Minimum direct gap, volume per atom and density in crystals of space group P-3m1

Below are minimum direct gap, volume per atom and density for 15 crystals of space group P-3m1. All values come from rev-vdW-DF2 calculations run in VASP 6.6.1.

```json
[
  {"crystal": "Zn3H4O5", "minimum direct gap (eV)": 1.753, "volume per atom (Å³)": 8.6, "density (g/cm³)": 4.52},
  {"crystal": "MgGa2H8", "minimum direct gap (eV)": 4.098, "volume per atom (Å³)": 12.5, "density (g/cm³)": 2.07},
  {"crystal": "MgIn2H8", "minimum direct gap (eV)": 3.475, "volume per atom (Å³)": 14.7, "density (g/cm³)": 2.69},
  {"crystal": "GeH", "minimum direct gap (eV)": 0.716, "volume per atom (Å³)": 17.7, "density (g/cm³)": 3.45},
  {"crystal": "SiP", "minimum direct gap (eV)": 1.895, "volume per atom (Å³)": 20.5, "density (g/cm³)": 2.40},
  {"crystal": "Sc2Ge2S5", "minimum direct gap (eV)": 0.944, "volume per atom (Å³)": 20.7, "density (g/cm³)": 3.53},
  {"crystal": "Hf2TiS6", "minimum direct gap (eV)": 0.448, "volume per atom (Å³)": 20.9, "density (g/cm³)": 5.26},
  {"crystal": "ZrHfS4", "minimum direct gap (eV)": 1.461, "volume per atom (Å³)": 22.2, "density (g/cm³)": 4.97},
  {"crystal": "Ge2Sb2S5", "minimum direct gap (eV)": 0.379, "volume per atom (Å³)": 22.3, "density (g/cm³)": 4.53},
  {"crystal": "Sc2GeSb2S7", "minimum direct gap (eV)": 0.763, "volume per atom (Å³)": 22.4, "density (g/cm³)": 3.90},
  {"crystal": "GeSn3Se4S4", "minimum direct gap (eV)": 0.346, "volume per atom (Å³)": 23.7, "density (g/cm³)": 5.09},
  {"crystal": "ZrSnSe4", "minimum direct gap (eV)": 0.771, "volume per atom (Å³)": 25.8, "density (g/cm³)": 5.64},
  {"crystal": "HfSn2Se6", "minimum direct gap (eV)": 0.777, "volume per atom (Å³)": 25.9, "density (g/cm³)": 6.34},
  {"crystal": "CdGe2Br6", "minimum direct gap (eV)": 2.211, "volume per atom (Å³)": 29.4, "density (g/cm³)": 4.62},
  {"crystal": "Sr2Bi2Se5", "minimum direct gap (eV)": 0.583, "volume per atom (Å³)": 29.7, "density (g/cm³)": 6.14}
]
```

Volume per atom and density mostly change together, with larger volumes per atom going along with higher densities. Compare SiP and Zn3H4O5. With 20.5 Å³, the volume per atom of SiP is larger than the 8.6 Å³ of Zn3H4O5, yet its density, 2.40 g/cm³, is lower than 4.52 g/cm³. To obtain density in g/cm³, divide the mean atomic mass (in u) by the volume per atom (in Å³) and multiply by 1.6605.